The table below lists the minimum direct gap and mean nearest-neighbour distance of 11 crystals that contain tin, calculated with vdW-DF-cx in VASP 6.6.1. Unlike the other columns, the mean atomic mass is not a result of the calculations but is obtained from the formula of each crystal.

```
crystal                    minimum direct gap (eV)  mean atomic mass (u)  mean nearest-neighbour distance (Å)
Si2GeSn3N8 (Cm)                               1.08                 42.64                                 1.92
GeSnO3 (cubic perovskite)                     2.43                 47.87                                 2.18
SnO2 (Pbcn)                                   1.23                 50.24                                 2.05
Si5Ge6Sn (Cm)                                 0.23                 57.91                                 2.43
HfSnO4 (P-4m2)                                2.02                 60.20                                 2.04
TaInSn2O6 (P4/mmm)                            1.78                 62.92                                 2.15
SnC (zinc blende)                             0.70                 65.36                                 2.19
Si3Ge5Sn2 (Imm2)                              0.21                 68.48                                 2.46
SiSn (zinc blende)                            0.55                 73.40                                 2.61
SiSn (wurtzite)                               0.15                 73.40                                 2.61
SnSe2 (CdI2 type)                             0.84                 92.22                                 2.73
```

On the whole, a larger mean nearest-neighbour distance is accompanied by a higher mean atomic mass. An exception is GeSnO3. Its mean nearest-neighbour distance (2.18 Å) is larger than that of HfSnO4 (2.04 Å), yet its mean atomic mass, 47.87 u, is lower than the 60.20 u of HfSnO4.